This memo covers 9 crystals of the Cu3Au type that contain iridium. Their volume per atom, Drude plasma energy and product of resistivity and mean free path were calculated with VASP using PBE, and the results are tabulated below. The mean atomic mass is derived from the formula, not from the calculations.

\begin{tabular}{lrrrr}
\hline
crystal & volume per atom (Å³) & Drude plasma energy (eV) & mean atomic mass (u) & resistivity × mean free path (×10⁻¹⁶ Ω m²) \\
\hline
Co3Ir & 11.90 & 6.59 & 92.25 & 4.8 \\
Rh3Ir & 14.14 & 9.22 & 125.24 & 3.6 \\
Ir3Ru & 14.31 & 9.76 & 169.43 & 4.0 \\
RhIr3 & 14.38 & 9.57 & 169.89 & 3.9 \\
PtIr3 & 14.78 & 9.12 & 192.94 & 3.7 \\
AgIr3 & 15.17 & 6.18 & 171.13 & 5.1 \\
Pt3Ir & 15.33 & 7.86 & 194.37 & 4.2 \\
ScIr3 & 15.35 & 6.30 & 155.40 & 6.2 \\
Ag3Ir & 16.76 & 5.51 & 128.96 & 8.8 \\
\hline
\end{tabular}

Ag3Ir shows the largest volume per atom in the table, at 16.76 Å³, whilst Co3Ir shows the smallest, at 11.90 Å³. A larger product of resistivity and mean free path tends to go with a larger volume per atom, although not in every case. This does not hold for every pair. Co3Ir has the larger product of resistivity and mean free path (4.8 ×10⁻¹⁶ Ω m² against 3.7 ×10⁻¹⁶ Ω m² for PtIr3), yet its volume per atom is smaller: 11.90 Å³ against 14.78 Å³.